**Crystals of the Cu3Au type: lattice parameter a, Poisson's ratio, shear modulus and elastic constant C44**

For 17 crystals of the Cu3Au type we computed the lattice parameter a, Poisson's ratio, shear modulus and elastic constant C44 with MACE-MPA-0 in MACE, and the results are collected in the table.

| crystal | a (Å) | Poisson's ratio | shear modulus (GPa) | C44 (GPa) |
|---|---|---|---|---|
| Cs3Sr | 7.27 | 0.2740 | 1.8 | 2 |
| LuTl3 | 4.73 | 0.3522 | 16.8 | 23 |
| LuIn3 | 4.60 | 0.2782 | 28.8 | 35 |
| CeZr3 | 4.61 | 0.3761 | 19.3 | 37 |
| ScGa3 | 4.13 | 0.2813 | 43.2 | 47 |
| LuGa3 | 4.21 | 0.2444 | 44.0 | 50 |
| TaHg3 | 4.33 | 0.3486 | 38.4 | 56 |
| Ag3Ru | 4.09 | 0.3499 | 36.7 | 63 |
| Fe3As | 3.65 | 0.3644 | 37.3 | 76 |
| NbCd3 | 4.28 | 0.2790 | 53.2 | 80 |
| AlPd3 | 3.92 | 0.3328 | 55.7 | 83 |
| GaFe3 | 3.66 | 0.3517 | 46.8 | 96 |
| Fe3Ge | 3.65 | 0.3361 | 62.8 | 110 |
| FePd3 | 3.90 | 0.2973 | 80.3 | 111 |
| VPd3 | 3.91 | 0.2767 | 93.0 | 120 |
| Fe3Si | 3.56 | 0.3489 | 58.0 | 138 |
| HfIr3 | 3.97 | 0.2629 | 152.5 | 197 |

The shear modulus and the elastic constant C44 broadly move together here. Where the shear modulus is higher, the elastic constant C44 is mostly higher too. The tendency does not hold for ScGa3 and Ag3Ru. The shear modulus of ScGa3 is higher, 43.2 GPa compared with 36.7 GPa, but its elastic constant C44, 47 GPa, is lower than that of Ag3Ru, 63 GPa. Sorted from the highest elastic constant C44 to the lowest elastic constant C44, the list starts with HfIr3 at 197 GPa and ends with Cs3Sr at 2 GPa.